Below are ionisation energy and band gap of 9 films with (010) faces. All values were calculated in Quantum ESPRESSO with PBE.

| crystal | crystal structure | film | ionisation energy (eV) | band gap (eV) |
|---|---|---|---|---|
| AlGa2As3(010) | Imm2 | 6.1 Å | 5.212 | 0.376 |
| Li2ZrO3(010) | C2/c | 9.1 Å | 5.459 | 3.066 |
| YTaO4(010) | P2/c | 16.6 Å | 7.545 | 4.108 |
| NbBiO4(010) | P2/c | 17.2 Å | 6.902 | 2.431 |
| Na3Ag2F5(010) | Immm | 9.7 Å | 5.034 | 1.459 |
| Zn3Te2S(010) | Cm | 18.9 Å | 5.118 | 1.154 |
| Cd3TeSeS(010) | Cm | 4.4 Å | 5.703 | 1.978 |
| YScInN3(010) | – | 7 Å, Y at the surface | 3.894 | 1.205 |
| SiGe(010) | Pmm2 | 21.8 Å, H-capped | 4.456 | 0.770 |

YTaO4(010) has the largest band gap (4.108 eV), AlGa2As3(010) the smallest band gap (0.376 eV). Where the band gap is larger, the ionisation energy is mostly higher as well. The trend does not hold for YScInN3(010) and AlGa2As3(010). YScInN3(010) has the larger band gap, 1.205 eV against 0.376 eV, but its ionisation energy is lower, 3.894 eV against 5.212 eV. The mean band gap is 3.202 eV among the 3 crystals that contain oxygen and 1.157 eV among the others.